Table of outward shift of the neighbours and maximum shift of a host atom for point defects in crystals that contain indium

The table lists the outward shift of the neighbours and maximum shift of a host atom of 13 point defects in crystals that contain indium, calculated with PBEsol in GPAW 26.7.0.

| crystal | crystal structure | defect | mean outward shift of neighbours (Å) | max. shift of a host atom (Å) |
|---|---|---|---|---|
| AlGaIn2As4 | R3m | In-on-As antisite (next to 4 In), cell of 32 atoms | 0.107 | 0.222 |
| ScAl2InN4 | P2/m | In-on-Al antisite (site 1 of 2), cell of 32 atoms | 0.118 | 0.122 |
| InB2AsP2 | I-4m2 | B-on-P antisite, cell of 30 atoms | -0.139 | 0.308 |
| AlInAs2 | R3m | Al-on-As antisite (next to 1 Al and 3 In), cell of 32 atoms | 0.038 | 0.193 |
| In4AsP3 | R3m | As-on-In antisite (site 2 of 4), +1% biaxial strain in the (0001) plane, cell of 32 atoms | -0.033 | 0.125 |
| InTe | rock salt | In vacancy, cell of 31 atoms | 0.013 | 0.032 |
| GaInAs2 | P3m1 | Ga-on-In antisite, cell of 36 atoms | -0.122 | 0.128 |
| VInC2 | P3m1 | V vacancy, cell of 35 atoms | 0.512 | 1.132 |
| GaIn2Te3 | P-3m1 | Te-on-Ga antisite, cell of 24 atoms | 0.120 | 0.120 |
| NbInSi2O8 | I-4m2 | Si vacancy (site 2 of 2), cell of 35 atoms | 0.080 | 0.196 |
| GaInS3 | R32 | Ga-on-In antisite, cell of 30 atoms | -0.098 | 0.119 |
| LiInTe2 | P3m1 | Li vacancy, cell of 35 atoms | -0.316 | 0.400 |
| InAlN2 | R-3m | Al-on-In antisite, cell of 28 atoms | -0.131 | 0.132 |

Among the listed crystals, the maximum shift of a host atom of the V vacancy in VInC2 is largest and that of the In vacancy in InTe is smallest, with 1.132 Å and 0.032 Å respectively. Within this set of crystals, the outward shift of the neighbours cannot be inferred from the maximum shift of a host atom, since no clear connection between the two is present.